The table below lists the mean nearest-neighbour distance and band gap of 8 crystals of space group I-42m, which I calculated with PBEsol in VASP.

\begin{tabular}{lrr}
\hline
crystal & mean nearest-neighbour distance (Å) & band gap (eV) \\
\hline
SrCaZr2O6 & 2.17 & 3.8 \\
BaSc2ZrO6 & 2.14 & 3.0 \\
NaHf2BiO6 & 2.15 & 2.4 \\
TiAg4S4 & 2.40 & 1.2 \\
BaAg2GeS4 & 2.43 & 0.5 \\
Cu3AsS4 & 2.25 & 0.0 \\
In4AsPN2 & 2.31 & 0.0 \\
In4GeBi2Te & 2.74 & 0.0 \\
\hline
\end{tabular}

- Crystals with a larger mean nearest-neighbour distance tend to have a smaller band gap, although the trend is not without exceptions.
- This does not hold for TiAg4S4 and Cu3AsS4. Although the mean nearest-neighbour distance of TiAg4S4 is larger (2.40 Å compared with 2.25 Å), its band gap of 1.2 eV is larger than the 0.0 eV of Cu3AsS4.
- The comparison of BaAg2GeS4 with In4AsPN2 gives another exception. The mean nearest-neighbour distance of BaAg2GeS4, 2.43 Å, is larger than the 2.31 Å of In4AsPN2, whereas the band gap of BaAg2GeS4, 0.5 eV, is larger than the 0.0 eV of In4AsPN2.
- The mean band gap is 3.1 eV among the 3 crystals that contain oxygen and 0.3 eV among the others.